Calculated values, MACE-MPA-0 in MACE: maximum shift of a host atom and defect formation energy for 13 point defects in crystals that contain ruthenium, one row per crystal.

```
crystal     crystal structure                                                      defect  max. shift of a host atom (Å)  defect formation energy (eV)
RuBi6O12                  R-3                  O vacancy (next to 2 Bi), cell of 37 atoms                          0.294                           1.4
PtRu2                     R32        Ru vacancy (next to 4 Pt and 8 Ru), cell of 23 atoms                          0.063                           1.7
IrRu                  WC type                         Ir-on-Ru antisite, cell of 36 atoms                          0.011                           0.1
Al2NiRu                P4/mmm                         Al-on-Ru antisite, cell of 32 atoms                          0.121                           1.6
Al4CuRu                  I422                            C interstitial, cell of 25 atoms                          0.220                           1.2
Al4Ni2AgRu             P4/mmm                         Ni-on-Ag antisite, cell of 32 atoms                          0.114                          -1.3
Ir5Ru3                   Amm2           Ru-on-Ir antisite (site 3 of 3), cell of 32 atoms                          0.011                          -0.1
Al3CuRu                  I4mm                            H interstitial, cell of 26 atoms                          0.293                           0.6
AlAgRhRu                F-43m                         Al-on-Ru antisite, cell of 32 atoms                          0.149                          -1.5
Ru                        fcc                           Ru interstitial, cell of 28 atoms                          1.047                           6.8
Ga2RhRu               Heusler                         Ga-on-Ru antisite, cell of 32 atoms                          0.096                           1.1
TiNbAl2Ru4               R-3m  Ru vacancy (next to 4 Al, 3 Nb and 1 Ti), cell of 31 atoms                          0.064                           2.2
TaRu3              Cu3Au type                            O interstitial, cell of 33 atoms                          0.192                          -0.8
```

In these crystals the defect formation energy and the maximum shift of a host atom look unrelated.